**Computed mean nearest-neighbour distance, formation energy and band gap of crystals that contain gallium**

9 crystals that contain gallium, each with its mean nearest-neighbour distance, formation energy and band gap. The numbers come from my r2SCAN calculations in the unnamed plane-wave code.

```
crystal             mean nearest-neighbour distance (Å)  formation energy (eV/atom)  band gap (eV)
LaGa6 (Pm-3m)                                    2.5490                       0.184          0.000
AlGaBi2 (P3m1)                                   2.7506                       0.002          0.000
Al3GaGeSb2Te (Cm)                                2.5408                      -0.256          0.987
Al4GaSb5 (I-4)                                   2.6671                      -0.261          1.401
Sc2Ga8Cu (P4/mmm)                                2.6823                      -0.386          0.000
Ga2GeS (I-42d)                                   2.4195                      -0.388          1.182
Ca2GaAgTe4 (I-42m)                               2.7734                      -0.932          1.627
Cs2LiGaH4F2 (C2/m)                               2.0510                      -1.217          2.981
AlGa2Ag3O6 (C2/m)                                1.9799                      -1.673          1.393
```

- Crystals with a higher formation energy mostly have a smaller band gap.
- Al3GaGeSb2Te and Sc2Ga8Cu go against this. Al3GaGeSb2Te has the higher formation energy (-0.256 eV/atom against -0.386 eV/atom), yet its band gap is larger: 0.987 eV against 0.000 eV.
- I see one more departure in Al4GaSb5 and Ga2GeS. Although Al4GaSb5 has the higher formation energy at -0.261 eV/atom (Ga2GeS: -0.388 eV/atom), the band gap of Al4GaSb5 is larger, at 1.401 eV compared with 1.182 eV for Ga2GeS.

I cannot tell from these calculations whether every crystal here can be made. Some of them exist only on paper.